Computed product of resistivity and mean free path and elastic constant C33 for crystals that contain niobium

The table below lists the calculated product of resistivity and mean free path and elastic constant C33 of 14 crystals that contain niobium. All values were obtained with PBEsol in the unnamed code. It should be kept in mind that the calculations say nothing about whether each of these crystals can actually be made, and some are known only on paper.

| crystal | structure | resistivity × mean free path (×10⁻¹⁶ Ω m²) | C33 (GPa) |
|---|---|---|---|
| Ta2NbC3 | P-3m1 | 7.4 | 579 |
| TiNbC2 | P4/mmm | 9.6 | 676 |
| TaNbSi4 | P4/mmm | 12.9 | 420 |
| Zr2NbCN2 | P3m1 | 9.4 | 465 |
| NbPt2 | I4/mmm | 13.1 | 489 |
| NbCuPtRu | P4mm | 26.4 | 431 |
| HfTaNbRu3 | P4mm | 9.9 | 303 |
| Ta3Nb | P4/mmm | 4.2 | 284 |
| Nb2AsP | P-6m2 | 47.7 | 385 |
| NbPtRh2 | P4/mmm | 10.0 | 439 |
| NbAlCoRh | P4mm | 8.7 | 328 |
| NbVBC | P3m1 | 7.8 | 473 |
| NbIr | P4/mmm | 5.7 | 472 |
| TiTaNbRu3 | P4mm | 9.1 | 341 |

Among these crystals, TiNbC2 has the highest elastic constant C33 at 676 GPa, while Ta3Nb has the lowest at 284 GPa. Sorting the crystals by product of resistivity and mean free path brings no visible order to their elastic constant C33.